Films with (001) faces compared by mean nearest-neighbour distance and surface energy

The table lists the mean nearest-neighbour distance and surface energy of 11 films with (001) faces, calculated with SevenNet-0 in SevenNet.

| crystal | crystal structure | film | mean nearest-neighbour distance (Å) | surface energy (J/m²) |
|---|---|---|---|---|
| Co(001) | Fd-3m | 7.6 Å | 2.33 | 2.2 |
| TiGeO4(001) | P2_1/c | 7.4 Å | 1.86 | 1.0 |
| LaC2(001) | I4/mmm | 6.6 Å | 1.68 | 0.7 |
| Na2CdFeAs2(001) | P-4m2 | 7.2 Å | 2.85 | 0.2 |
| Al12Mo(001) | Im-3 | 7.5 Å | 2.68 | 0.8 |
| TiO2(001) | I4_1/amd | 7.3 Å | 1.95 | 1.0 |
| TiSi(001) | Pnma | 4.9 Å | 2.47 | 1.9 |
| IrO2(001) | Pa-3 | 7.3 Å | 1.95 | 1.0 |
| PdSb2(001) | Pa-3 | 6.6 Å | 2.66 | 0.3 |
| ZrTiO4(001) | P2_1 | 15.4 Å | 1.98 | 2.0 |
| NiCu5(001) | P2/m | 18.7 Å | 2.51 | 1.2 |

The mean nearest-neighbour distance ranges from 1.68 Å for LaC2(001) to 2.85 Å for Na2CdFeAs2(001). Knowing the mean nearest-neighbour distance of a crystal in this table says little about its surface energy. With mean nearest-neighbour distances of 1.95 Å and 1.98 Å, IrO2(001) and ZrTiO4(001) are close in mean nearest-neighbour distance. Their surface energies, 1.0 J/m² and 2.0 J/m², differ clearly.